Calculations with PBE, run in Quantum ESPRESSO 7.5, supply the volume per atom, effective hole mass, band gap and density of the 13 crystals that contain antimony in the table.

```
crystal	volume per atom (Å³)	hole mass (mₑ)	band gap (eV)	density (g/cm³)
Tl3SbTe3 (R3m)	37.660	0.726	0.6	7.0
CsKAgSbCl6 (F-43m)	31.293	0.422	1.3	3.3
Na3Sb (P6_3/mmc)	29.698	0.173	0.4	2.7
Ca6Sb2AsN (Fm-3m)	27.462	0.163	0.6	3.5
Al3SbAs2 (I-4m2)	25.593	0.201	1.1	3.8
Al7Sb3AsP3 (P1)	24.791	0.304	1.2	3.5
Al7Sb2As2P3 (P1)	23.949	0.315	1.3	3.3
Al7SbAs3P3 (P1)	23.134	0.334	1.4	3.2
ScPtSb (half-Heusler)	21.711	0.195	0.6	9.2
Ba6Na2BiSbO12 (R-3)	17.541	2.481	1.9	6.0
B6Sb3AsP2 (P31m)	15.320	0.325	0.3	5.1
SiSbAsO7 (P6_3)	14.448	3.179	2.2	3.9
Ba2SbPO6 (Fm-3m)	13.552	0.940	1.9	6.4
```

The table shows a tendency for the band gap to increase along with the effective hole mass. Tl3SbTe3 and Al7Sb2As2P3 run against this trend: Tl3SbTe3 has the larger effective hole mass (0.726 mₑ against 0.315 mₑ), yet its band gap is smaller, 0.6 eV against 1.3 eV. Averaged over the 3 crystals that contain oxygen, the effective hole mass comes to 2.200 mₑ, compared with 0.316 mₑ for the rest. Ca6Sb2AsN has the smallest effective hole mass of the set and SiSbAsO7 the largest, with 0.163 mₑ and 3.179 mₑ.

The densities from PBE usually come out slightly too low, because the volumes it gives are slightly larger than measured.